**Films with (10-10) faces that contain carbon and their density of states near the Fermi level and work function**

We consider here 18 films with (10-10) faces that contain carbon, whose density of states near the Fermi level and work function were computed with PBE in SIESTA and are listed in the table that follows. The geometries used here are those obtained from an earlier relaxation with PBEsol.

\begin{tabular}{lrrrr}
\hline
crystal & crystal structure & film & DOS within 0.2 eV of the Fermi level (states/eV per atom) & work function (eV) \\
\hline
V2C(10-10) & CdI2 type & 7.5 Å & 1.01 & 2.784 \\
ZrHfC2(10-10) & R-3m & 4.7 Å & 0.86 & 3.487 \\
Ta2C(10-10) & CdI2 type & 8.0 Å & 0.78 & 3.177 \\
Ta3Nb3Si2C4(10-10) & – & 8 Å, Si at the surface & 0.75 & 4.850 \\
Ta3Nb3Ge2C4(10-10) & – & 8 Å, Ge at the surface & 0.74 & 4.916 \\
Ta3Nb3P2C4(10-10) & – & 8 Å, P at the surface & 0.67 & 4.773 \\
Nb2CN(10-10) & R-3m & 4.5 Å & 0.64 & 3.885 \\
Hf2CO(10-10) & R-3m & 3.7 Å & 0.63 & 3.058 \\
Zr2AlC(10-10) & P6\_3/mmc & 8.5 Å & 0.60 & 3.173 \\
Ti2CO(10-10) & R-3m & 5.2 Å & 0.59 & 3.620 \\
Y2CO(10-10) & R-3m & 6.0 Å & 0.47 & 2.792 \\
Hf3CN2(10-10) & P6\_322 & 14.2 Å & 0.42 & 3.230 \\
Zr3C2N(10-10) & P-31m & 14.6 Å & 0.41 & 2.403 \\
TaNbC2(10-10) & R-3m & 5.4 Å & 0.37 & 3.809 \\
Ta2NbC3(10-10) & P-3m1 & 5.4 Å & 0.35 & 3.965 \\
Zr2CN(10-10) & R-3m & 3.8 Å & 0.33 & 2.179 \\
Zr2HfCN2(10-10) & P-3m1 & 11.2 Å & 0.30 & 3.057 \\
TaSiC2(10-10) & P6\_3mc & 8.3 Å & 0.19 & 4.755 \\
\hline
\end{tabular}

No evident connection between the density of states near the Fermi level and the work function emerges from these values. For the other crystals the mean work function is 3.061 eV, while for the 7 that contain tantalum it is 4.321 eV.